For 11 crystals of space group P3m1 that contain nitrogen, we compute the density, mean nearest-neighbour distance, density of states near the Fermi level and Fermi velocity with PBE, using SIESTA, and collect the results in the table below.

```
crystal  density (g/cm³)  mean nearest-neighbour distance (Å)  DOS within 0.2 eV of the Fermi level (states/eV per atom)  mean Fermi velocity (×10⁵ m/s)
NbRuN              8.843                               2.1191                                                      0.714                           4.064
CdGeN2             6.196                               1.9618                                                      0.151                           1.787
HfMoN             11.487                               2.1722                                                      0.325                           5.517
TaMoCN            11.592                               2.2030                                                      0.276                           3.608
TaVCN             10.470                               2.1549                                                      0.685                           2.802
NbMoN              8.540                               2.1384                                                      0.652                           5.338
TaNbCN            11.245                               2.1993                                                      0.521                           3.669
RuWN2             11.172                               2.0251                                                      0.611                           3.513
TiMoN              7.078                               2.0914                                                      0.432                           4.720
TiWN              11.047                               2.1001                                                      0.429                           5.234
MgCuNF             3.563                               1.9019                                                      1.175                           1.231
```

The mean nearest-neighbour distance and the density mostly rise together: a larger mean nearest-neighbour distance usually comes with a higher density. NbMoN does not follow this trend. Its mean nearest-neighbour distance is larger than that of RuWN2 (2.1384 Å against 2.0251 Å), but its density is lower (8.540 g/cm³ against 11.172 g/cm³). The mean nearest-neighbour distance is almost the same for TiMoN (2.0914 Å) and TiWN (2.1001 Å). Their densities, 7.078 g/cm³ and 11.047 g/cm³, are clearly different.

Volumes from PBE usually come out slightly larger than measured ones, which makes the densities slightly too low.